## Sheets that contain tin: work function and mean nearest-neighbour distance

For 8 sheets that contain tin, the work function and mean nearest-neighbour distance were calculated with PBE in VASP, and the results are collected in the table.

```
crystal      work function (eV)  mean nearest-neighbour distance (Å)
ReWSn2S8                    5.7                               2.4413
Nb2PtSnS8                   5.5                               2.4646
ZrTaSnSe2S4                 5.5                               2.5438
MoSnTe2Se2                  5.0                               2.6534
HfSnTe2SeS                  5.5                               2.7114
MoSnTe4                     4.8                               2.7898
Sn4Te4Se3S                  5.2                               2.7949
SnTe5                       4.9                               2.9547
```

Of the crystals in the table, SnTe5 has the largest mean nearest-neighbour distance at 2.9547 Å, and ReWSn2S8 has the smallest, at 2.4413 Å. There is a tendency for the mean nearest-neighbour distance to be smaller where the work function is larger. The trend does not hold everywhere. Compared with MoSnTe2Se2, HfSnTe2SeS has a larger work function (5.5 eV against 5.0 eV), but its mean nearest-neighbour distance is larger (2.7114 Å against 2.6534 Å).